### Elastic constant C12, elastic constant C11, mean nearest-neighbour distance and Young's modulus of crystals that contain tellurium, computed values

All elastic constant C12, elastic constant C11, mean nearest-neighbour distance and Young's modulus values for the 14 crystals that contain tellurium below were calculated in UPET at the PET-OMAD-S level.

| crystal | C12 (GPa) | C11 (GPa) | mean nearest-neighbour distance (Å) | Young's modulus (GPa) |
|---|---|---|---|---|
| PdTe2 (CdI2 type) | 53 | 131.0 | 2.71 | 75 |
| CdSnTeSe (P4/mmm) | 51 | 78.0 | 2.92 | 64 |
| Zn2TeS (P-4m2) | 24 | 112.1 | 2.43 | 75 |
| Sn4TeS3 (R-3m) | 28 | 84.1 | 2.91 | 61 |
| GaAgTe2 (I-42d) | 39 | 61.9 | 2.67 | 46 |
| MgHgTe2 (P3m1) | 34 | 53.8 | 2.80 | 29 |
| GeTe (rock salt) | 3 | 152.6 | 2.95 | 79 |
| MgCdTe2 (R3m) | 31 | 56.7 | 2.80 | 30 |
| Cd3Te2Se (P3m1) | 34 | 66.9 | 2.72 | 38 |
| Zn6Te5Se (P-4m2) | 22 | 87.9 | 2.59 | 61 |
| Cd6TeSe5 (R3) | 41 | 67.1 | 2.65 | 38 |
| Zn2Cd2Te3Se (R3m) | 33 | 73.4 | 2.61 | 47 |
| La3Te2S (I4/mmm) | 80 | 81.2 | 2.97 | 43 |
| NbTe4 (P4/mcc) | 1 | 95.4 | 2.87 | 68 |

The Young's modulus and the elastic constant C11 tend to rise together: where the Young's modulus is higher, the elastic constant C11 is mostly higher too. This is not without exceptions. GaAgTe2, whose Young's modulus of 46 GPa is higher than that of Cd6TeSe5 (38 GPa), has an elastic constant C11 of 61.9 GPa, which is lower than the 67.1 GPa of Cd6TeSe5. Among the 5 crystals that contain cadmium, the elastic constant C11 averages 68.4 GPa, whereas the others give a mean of 95.6 GPa. The elastic constant C11 ranges from 53.8 GPa for MgHgTe2 up to 152.6 GPa for GeTe.